Results for crystals of space group R3m: elastic constant C12 and minimum optical phonon frequency

The values of elastic constant C12 and minimum optical phonon frequency shown here for 11 crystals of space group R3m were obtained from calculations with PBE, run in the unnamed code.

\begin{tabular}{lrr}
\hline
crystal & C12 (GPa) & min. optical phonon at Γ (cm⁻¹) \\
\hline
CsTlPtBr3Cl3 & 5.26 & 11 \\
Pb4TeSeS2 & 25.34 & 16 \\
GaIn4Sb5 & 24.68 & 25 \\
Al2Ga2Sb3As & 32.75 & 39 \\
Ga2In3N5 & 89.09 & 55 \\
LuScPt2Bi2 & 68.02 & 58 \\
ZnCdO2 & 77.36 & 63 \\
AlInCdO4 & 106.34 & 69 \\
V2MnCoBi2 & 107.06 & 83 \\
YSc2AlN4 & 120.58 & 116 \\
MgSnN2 & 80.75 & 123 \\
\hline
\end{tabular}

In most pairs of crystals, the one with the higher minimum optical phonon frequency also has the higher elastic constant C12. A departure from this pattern is seen for ZnCdO2 and Ga2In3N5. Their minimum optical phonon frequencies are 63 cm⁻¹ and 55 cm⁻¹, so ZnCdO2 has the higher minimum optical phonon frequency, but the elastic constants C12 are 77.36 GPa and 89.09 GPa, so the elastic constant C12 of ZnCdO2 is lower. Separating the table into crystals that contain nitrogen and those that do not gives mean elastic constants C12 of 96.81 GPa for the 3 in the first group and 55.85 GPa for the rest.